Calculated data: Fermi velocity and density of states near the Fermi level of 7 crystals of the CdI2 type. Method: WC. Program: FLEUR. Geometries were not relaxed here. They were taken from a relaxation with r2SCAN. Mean atomic mass does not depend on the calculations. The formula fixes it.

\begin{tabular}{lrrr}
\hline
crystal & mean Fermi velocity (×10⁵ m/s) & mean atomic mass (u) & DOS within 0.2 eV of the Fermi level (states/eV per atom) \\
\hline
NbW2 & 7.91 & 153.5 & 0.45 \\
PtBi2 & 8.25 & 204.3 & 0.61 \\
Al2Cu & 9.45 & 39.2 & 0.27 \\
BaSi2 & 5.67 & 64.5 & 0.33 \\
Ga2Cu & 10.82 & 67.7 & 0.27 \\
Co2Ni & 3.28 & 58.9 & 0.97 \\
Fe2Ni & 2.86 & 56.8 & 1.03 \\
\hline
\end{tabular}

Fermi velocity and density of states near the Fermi level tend to move in opposite directions. Where the Fermi velocity is higher, the density of states near the Fermi level is mostly lower. Compare PtBi2 with BaSi2. PtBi2 has the higher Fermi velocity (8.25 ×10⁵ m/s against 5.67 ×10⁵ m/s), but its density of states near the Fermi level is higher (0.61 states/eV per atom against 0.33 states/eV per atom).